The band gaps listed here for 11 crystals that contain titanium are calculated values (PBE+U, VASP). Geometries come from an earlier relaxation with PBEsol. The mean atomic mass is given by the formula rather than calculated.

\begin{tabular}{lrr}
\hline
crystal & band gap (eV) & mean atomic mass (u) \\
\hline
HfTiS4 (P2\_1/m) & 0.569 & 59.1 \\
TiO2 (P4\_2/mnm) & 2.401 & 26.6 \\
CaTiO3 (I4/mcm) & 2.964 & 27.2 \\
TiZnO3 (R-3) & 3.570 & 32.2 \\
ZrHfTi2O8 (Pmm2) & 2.896 & 41.1 \\
TiNbO4 (I-4m2) & 0.000 & 34.1 \\
ZrTiNb2O8 (Pm) & 0.000 & 37.7 \\
ZrTi3O8 (Cmmm) & 2.357 & 30.2 \\
Ca2Ti2MnO8 (C2/m) & 2.531 & 27.6 \\
ZrHf2TiO8 (Pm) & 3.616 & 52.0 \\
ZrTiO4 (P2\_1/m) & 3.651 & 33.8 \\
\hline
\end{tabular}

Here the mean atomic mass gives no clear indication of the band gap. For TiNbO4, the mean atomic mass is 34.1 u and the band gap is 0.000 eV. For ZrTiO4, they are 33.8 u and 3.651 eV. The mean atomic masses nearly agree, while the band gaps do not.